This table records the calculated shear modulus and formation energy for 9 crystals that contain nickel. All calculations were done with PET-OMat-S in UPET 0.3.1.

```
crystal,structure,shear modulus (GPa),formation energy (eV/atom)
Ni2Pd4Ge3,Amm2,36.6,-0.38
NiCuSi2,Pmn2_1,38.8,-0.16
Ti2VNiSi4,Pm,57.0,-0.45
Mn2NiSn,Ama2,69.7,0.00
Co2Ni4PtIrSi8,Pm,75.5,-0.54
GaNi9Ge2,P-3m1,83.8,-0.29
AlNi3,Cu3Au type,83.9,-0.43
Co7Ni,Fm-3m,97.4,0.01
Al6Co2NiRu3,Cmmm,98.5,-0.63
```

Within this set, knowing the shear modulus of a crystal said little about its formation energy. Although their shear modulus was almost equal, at 97.4 GPa for Co7Ni and 98.5 GPa for Al6Co2NiRu3, the formation energy differed clearly, with 0.01 eV/atom for Co7Ni and −0.63 eV/atom for Al6Co2NiRu3. The highest formation energy in the table was found for Co7Ni (0.01 eV/atom), the lowest formation energy for Al6Co2NiRu3 (−0.63 eV/atom).